The following table holds calculated formation energy and density for 10 crystals that contain silicon. The calculations used r2SCAN+rVV10+SOC and were run in the unnamed plane-wave code.

| crystal | formation energy (eV/atom) | density (g/cm³) |
|---|---|---|
| WSiC2 (P6_3mc) | 0.26 | 8.5 |
| MoSiC2 (P6_3mc) | 0.23 | 5.3 |
| Si2Ge3Sn3 (P3m1) | 0.09 | 5.0 |
| NbSiC2 (P6_3mc) | 0.04 | 4.9 |
| TiSi8SnC10 (R3m) | −0.13 | 3.8 |
| MgBeSi2As4 (I-4) | −0.31 | 3.8 |
| SiH9C3Cl (P2_1/m) | −0.38 | 1.2 |
| PdSi (Pnma) | −0.52 | 7.6 |
| PdPtSi2 (Pmn2_1) | −0.60 | 10.0 |
| PtSi (Pnma) | −0.66 | 12.4 |

The highest formation energy in the table belongs to WSiC2, the lowest formation energy to PtSi. No tendency connects the density with the formation energy among these crystals. Taking the 5 crystals that contain carbon as a group, their mean formation energy is 0.00 eV/atom, against −0.40 eV/atom for all others.